Calculated change in volume per atom, substitution energy, maximum gap near the Fermi level and distance to the site's neighbours of phosphorus-doped crystals

For 8 phosphorus-doped crystals, the table gives the change in volume per atom, substitution energy, maximum gap near the Fermi level and distance to the site's neighbours, all calculated in the unnamed code at the r2SCAN level.

```json
[
  {"crystal": "Sr2Ca2BiSbO", "crystal structure": "I4mm", "defect": "P-doped, cell of 35 atoms", "change in volume (%)": -1.93, "substitution energy (eV)": -0.318, "max. gap near the Fermi level (eV)": 1.2, "mean distance to neighbours (Å)": 3.260},
  {"crystal": "LiScS2", "crystal structure": "R-3m", "defect": "P-doped, cell of 52 atoms", "change in volume (%)": 0.26, "substitution energy (eV)": 3.379, "max. gap near the Fermi level (eV)": 1.1, "mean distance to neighbours (Å)": 2.666},
  {"crystal": "IrSnSe", "crystal structure": "P2_1/c", "defect": "P-doped, cell of 36 atoms", "change in volume (%)": -1.13, "substitution energy (eV)": 0.685, "max. gap near the Fermi level (eV)": 0.2, "mean distance to neighbours (Å)": 2.481},
  {"crystal": "CdHgS2", "crystal structure": "Pna2_1", "defect": "P-doped, cell of 32 atoms", "change in volume (%)": -0.16, "substitution energy (eV)": 2.064, "max. gap near the Fermi level (eV)": 0.6, "mean distance to neighbours (Å)": 2.474},
  {"crystal": "AlAgTe2", "crystal structure": "I-42d", "defect": "P-doped, cell of 32 atoms", "change in volume (%)": -2.34, "substitution energy (eV)": 1.116, "max. gap near the Fermi level (eV)": 1.7, "mean distance to neighbours (Å)": 2.385},
  {"crystal": "MgZn6CdO8", "crystal structure": "Cm", "defect": "P-doped, cell of 32 atoms", "change in volume (%)": 3.25, "substitution energy (eV)": 4.733, "max. gap near the Fermi level (eV)": 0.6, "mean distance to neighbours (Å)": 2.356},
  {"crystal": "AlAgO2", "crystal structure": "R-3m", "defect": "P-doped, cell of 52 atoms", "change in volume (%)": 2.94, "substitution energy (eV)": 7.113, "max. gap near the Fermi level (eV)": 0.8, "mean distance to neighbours (Å)": 2.336},
  {"crystal": "AlN", "crystal structure": "zinc blende", "defect": "P-doped, cell of 54 atoms", "change in volume (%)": 2.88, "substitution energy (eV)": 4.644, "max. gap near the Fermi level (eV)": 2.8, "mean distance to neighbours (Å)": 2.169}
]
```

On the whole, a larger change in volume per atom goes along with a higher substitution energy in this table. P-doped Sr2Ca2BiSbO and P-doped AlAgTe2 go against the trend. With −1.93 % against −2.34 %, P-doped Sr2Ca2BiSbO has the larger change in volume per atom, yet its substitution energy of −0.318 eV is lower than the 1.116 eV of P-doped AlAgTe2.

The defects are neutral, and their energies are for atoms exchanged with the pure elements.